**Comparison of point defects in crystals that contain oxygen by distance to the site's neighbours and maximum gap near the Fermi level**

We calculated the distance to the site's neighbours and maximum gap near the Fermi level of 11 point defects in crystals that contain oxygen with PBE in SIESTA 5.4.2 and list the results below.

```json
[
  {"crystal": "Y2O3", "crystal structure": "R-3c", "defect": "La-doped, cell of 30 atoms", "mean distance to neighbours (Å)": 2.4493, "max. gap near the Fermi level (eV)": 4.3},
  {"crystal": "KSrCO3F", "crystal structure": "Amm2", "defect": "Y-doped, +2% biaxial strain in the (11-20) plane, cell of 28 atoms", "mean distance to neighbours (Å)": 2.4300, "max. gap near the Fermi level (eV)": 4.2},
  {"crystal": "Ta2O5", "crystal structure": "Cmmm", "defect": "5% F", "mean distance to neighbours (Å)": 2.2387, "max. gap near the Fermi level (eV)": 2.2},
  {"crystal": "HfO2", "crystal structure": "P4_2/nmc", "defect": "12.5% F", "mean distance to neighbours (Å)": 2.2295, "max. gap near the Fermi level (eV)": 4.3},
  {"crystal": "Zn6CdO7", "crystal structure": "C2/m", "defect": "7.14% N", "mean distance to neighbours (Å)": 2.2013, "max. gap near the Fermi level (eV)": 0.3},
  {"crystal": "TiSiO4", "crystal structure": "Cmmm", "defect": "25% F", "mean distance to neighbours (Å)": 2.1037, "max. gap near the Fermi level (eV)": 2.1},
  {"crystal": "MgZnO2", "crystal structure": "P3m1", "defect": "12.5% Ga", "mean distance to neighbours (Å)": 1.9448, "max. gap near the Fermi level (eV)": 1.5},
  {"crystal": "ZrTiO4", "crystal structure": "I-4m2", "defect": "Si-doped, cell of 30 atoms", "mean distance to neighbours (Å)": 1.8474, "max. gap near the Fermi level (eV)": 2.5},
  {"crystal": "WO3", "crystal structure": "P4/ncc", "defect": "25% V", "mean distance to neighbours (Å)": 1.8168, "max. gap near the Fermi level (eV)": 0.4},
  {"crystal": "TiO2", "crystal structure": "Fd-3m", "defect": "Ge-doped, cell of 24 atoms", "mean distance to neighbours (Å)": 1.7700, "max. gap near the Fermi level (eV)": 3.4},
  {"crystal": "SiO2", "crystal structure": "C2", "defect": "12.5% Al", "mean distance to neighbours (Å)": 1.7630, "max. gap near the Fermi level (eV)": 5.6}
]
```

Knowing the maximum gap near the Fermi level of a crystal in this set says little about its distance to the site's neighbours. SiO2 with 12.5% Al has the largest maximum gap near the Fermi level in the table, at 5.6 eV, and Zn6CdO7 with 7.14% N the smallest, at 0.3 eV.